Calculations with PBE in GPAW 26.7.0 gave the minimum optical phonon frequency and longitudinal speed of sound of the 9 crystals that contain aluminium in this table. Unlike the other columns, the mean atomic mass comes from the formula, not from the calculations.

| crystal | min. optical phonon at Γ (cm⁻¹) | longitudinal speed of sound (km/s) | mean atomic mass (u) |
|---|---|---|---|
| ScAl2 (cubic Laves) | 157.37 | 7.753 | 33 |
| Ti2AlGa (Pmmm) | 143.59 | 6.473 | 48 |
| Al2CoCu (Heusler) | 152.81 | 6.303 | 44 |
| YAlO3 (P3m1) | 127.41 | 5.511 | 33 |
| Al3Sb2As (P3m1) | 47.46 | 4.917 | 67 |
| ZnAl2Se4 (spinel) | 85.78 | 4.891 | 62 |
| AlGaInAs3 (P3m1) | 44.51 | 4.640 | 73 |
| AlSb (wurtzite) | 47.77 | 4.621 | 74 |
| AlAgSeS (I2_12_12_1) | 22.97 | 4.332 | 61 |

Where the longitudinal speed of sound is higher, the minimum optical phonon frequency tends to be higher as well. Ti2AlGa breaks this tendency: its longitudinal speed of sound is higher than that of Al2CoCu (6.473 km/s against 6.303 km/s), yet its minimum optical phonon frequency is lower (143.59 cm⁻¹ against 152.81 cm⁻¹). ScAl2 has the highest minimum optical phonon frequency in the table, 157.37 cm⁻¹. AlAgSeS has the lowest minimum optical phonon frequency, 22.97 cm⁻¹.